Calculations with rev-vdW-DF2 in VASP gave effective electron mass and band gap for 8 crystals that contain zirconium, as tabulated below. Geometries come from an earlier relaxation with PBE. The mean atomic mass is not a calculated result. It follows from the formula.

| crystal | structure | mean atomic mass (u) | electron mass (mₑ) | band gap (eV) |
|---|---|---|---|---|
| ZrTiO4 | P4/nbm | 33.85 | 3.1 | 2.9 |
| Zr3GeO8 | P2/m | 39.52 | 0.6 | 2.2 |
| BaZrAl2O6 | R32 | 37.85 | 0.9 | 3.0 |
| BaSrZr2O6 | Amm2 | 50.34 | 0.6 | 3.2 |
| BaSrZrTiO6 | Pm | 46.00 | 0.7 | 2.2 |
| Zr3HfS8 | I-42m | 59.05 | 0.3 | 1.0 |
| NaLaZr2O6 | I-42m | 44.03 | 1.3 | 3.7 |
| ZrAl2PbO6 | R32 | 44.84 | 2.0 | 2.3 |

Crystals with a higher mean atomic mass mostly have a smaller effective electron mass. An exception: ZrAl2PbO6 has a mean atomic mass of 44.84 u against 39.52 u for Zr3GeO8, so the higher value, but an effective electron mass of 2.0 mₑ against 0.6 mₑ, which is larger.